# Density of states near the Fermi level and Fermi velocity of crystals of two elements: calculated values

Calculations with MS2 in GPAW 26.7.0 gave the density of states near the Fermi level and Fermi velocity shown below for 13 crystals of two elements. The geometries used here come from an earlier relaxation with PBE. Mean atomic mass is derived from the formula, not from the calculations.

```
crystal             mean atomic mass (u)  DOS within 0.2 eV of the Fermi level (states/eV per atom)  mean Fermi velocity (×10⁵ m/s)
Al2Ga (Immm)                        41.2                                                       0.39                           13.67
NbN (rock salt)                     53.5                                                       0.43                            8.91
MgRh (CsCl type)                    63.6                                                       0.48                            7.60
NaAg (Fd-3m)                        65.4                                                       0.30                            9.16
InNi (CsCl type)                    86.8                                                       0.47                            7.51
HfN (rock salt)                     96.2                                                       0.31                           10.87
In2Cu (CdI2 type)                   97.7                                                       0.34                           11.29
Ag3Sn (Cu3Au type)                 110.6                                                       0.31                           11.54
CdTe (NiAs type)                   120.0                                                       0.19                            4.39
LaTe (rock salt)                   133.3                                                       0.67                            6.77
IrRu (P4/mmm)                      146.6                                                       0.91                            6.82
NbW3 (Cu3Au type)                  161.1                                                       1.47                            3.42
BaHg (CsCl type)                   169.0                                                       0.74                            6.31
```

Sorting by Fermi velocity shows a tendency: a higher Fermi velocity is usually paired with a lower mean atomic mass. Ag3Sn departs from the tendency relative to MgRh: a higher Fermi velocity (11.54 ×10⁵ m/s against 7.60 ×10⁵ m/s) with a higher mean atomic mass (110.6 u against 63.6 u). The Fermi velocity ranges from 3.42 ×10⁵ m/s for NbW3 to 13.67 ×10⁵ m/s for Al2Ga.